### Crystals that contain rubidium: calculated band gaps

The table lists the band gaps of 8 crystals that contain rubidium, which we calculate with LDA (VWN) in FLEUR. A relaxation with PBE provides the crystal structures for these calculations. The mean atomic mass does not come from the calculations: it follows from the formula.

```
crystal            structure  mean atomic mass (u)  band gap (eV)
Rb2InAuI6             P4/mmm                 124.4          0.000
RbGeI3      cubic perovskite                 107.8          0.589
RbLuSe2                 R-3m                 104.6          1.815
RbVBr3              P6_3/mmc                  75.2          0.164
CsRbSr2Cl6              Amm2                  60.6          4.766
RbSrCl3                 Cmcm                  55.9          4.723
RbF                rock salt                  52.2          5.157
RbCdF3      cubic perovskite                  51.0          2.830
```

Sorting the rows by mean atomic mass shows that the band gap mostly drops along the way, so a higher mean atomic mass tends to mean a smaller band gap. CsRbSr2Cl6 and RbCdF3 go against this tendency. The mean atomic mass of CsRbSr2Cl6 is higher (60.6 u against 51.0 u), yet its band gap is larger (4.766 eV against 2.830 eV). Rb2InAuI6 gives the smallest band gap we find in this table, 0.000 eV, while RbF gives the largest band gap, 5.157 eV.